# A table of crystals of space group Imm2 that contain carbon with their formation energy, density and mean nearest-neighbour distance

Let us work through a set of 9 crystals of space group Imm2 that contain carbon. Their formation energy, density and mean nearest-neighbour distance were calculated with VASP at the PBEsol level and are listed below. One column is different: the mean atomic mass is simply taken from the formula of each crystal.

| crystal | formation energy (eV/atom) | density (g/cm³) | mean atomic mass (u) | mean nearest-neighbour distance (Å) |
|---|---|---|---|---|
| Si3Ge2C | 0.15 | 4.0 | 40.3 | 2.07 |
| LiAuB2C2 | 0.09 | 7.3 | 41.6 | 1.83 |
| LiAgB2C2 | 0.04 | 5.0 | 26.7 | 1.89 |
| LiCuB2C2 | −0.08 | 4.0 | 19.4 | 1.75 |
| TaNbC2 | −0.23 | 10.9 | 74.5 | 2.26 |
| TaWC2 | −0.24 | 14.9 | 97.2 | 2.19 |
| TiRuMo2CN | −0.38 | 8.7 | 61.1 | 2.02 |
| TiTa2W2C5 | −0.42 | 13.3 | 83.8 | 2.17 |
| HfTi2Nb2C2N3 | −1.33 | 8.3 | 52.6 | 2.17 |

- In most rows, the formation energy is lower when the density is higher. This is a tendency rather than a strict rule.
- An exception appears with TaWC2 and HfTi2Nb2C2N3. Although TaWC2 has the higher density (14.9 g/cm³ against 8.3 g/cm³), its formation energy of −0.24 eV/atom is higher than the −1.33 eV/atom of HfTi2Nb2C2N3.
- LiAuB2C2 and LiCuB2C2 also go against the tendency. The density of LiAuB2C2 is higher (7.3 g/cm³ versus 4.0 g/cm³), and still the formation energy of LiAuB2C2, at 0.09 eV/atom, is higher than that of LiCuB2C2, at −0.08 eV/atom.
- In the sequence LiCuB2C2 −0.08 eV/atom, LiAgB2C2 0.04 eV/atom, LiAuB2C2 0.09 eV/atom, only one element is replaced by the next one down its group, and each step raises the formation energy.
- The mean formation energy is −0.71 eV/atom for the 3 crystals that contain titanium and −0.04 eV/atom for those that do not.

Some of the crystals in this list exist only on paper. Calculations of this kind do not settle whether all of them can be made.